### Crystals that contain tin: volume per atom, maximum atomic spin moment and formation energy

We calculated the volume per atom, maximum atomic spin moment and formation energy of 10 crystals that contain tin. The method was PBE+U, and the program was VASP 6.6.1. The mean atomic mass in the table comes from the formula alone. No calculation was needed for it.

\begin{tabular}{lrrrr}
\hline
crystal & mean atomic mass (u) & volume per atom (Å³) & max. spin moment of an atom (μB) & formation energy (eV/atom) \\
\hline
CsCoSn3O8 (Cm) & 52.0 & 14.1 & 3.10 & -1.90 \\
BaMn3Sn4O12 (Im-3) & 48.4 & 12.7 & 4.63 & -2.17 \\
CrSn9O20 (C2/m) & 48.0 & 12.3 & 2.23 & -2.08 \\
GdFe6Sn6 (P6/mmm) & 92.7 & 17.7 & 7.00 & -0.10 \\
EuGe2SnP3 (Pmc2\_1) & 72.7 & 23.8 & 6.74 & -0.31 \\
EuFe6Ge2Sn4 (P6/mmm) & 85.2 & 16.6 & 6.73 & -0.11 \\
EuSi2Sn2 (P4\_2mc) & 89.1 & 27.8 & 6.78 & 0.00 \\
CoSnAs6O18 (P1) & 35.2 & 16.8 & 2.75 & -1.61 \\
KNiSnO4 (Pnma) & 40.1 & 16.0 & 2.05 & -1.48 \\
CoSnF4 (P2\_12\_12\_1) & 42.3 & 13.0 & 2.80 & -2.36 \\
\hline
\end{tabular}

The volume per atom generally increases with the formation energy. This holds for most, though not necessarily all, of the crystals. An example against the trend is CrSn9O20. Its formation energy of -2.08 eV/atom exceeds the -2.36 eV/atom of CoSnF4. Its volume per atom of 12.3 Å³ is nonetheless smaller than that of CoSnF4, which is 13.0 Å³. The formation energy of EuSi2Sn2 is the highest in this set, at 0.00 eV/atom. At the other end, CoSnF4 has a formation energy of -2.36 eV/atom. Averaged over the 3 crystals that contain europium, the formation energy is -0.14 eV/atom. Averaged over the rest, it is -1.67 eV/atom.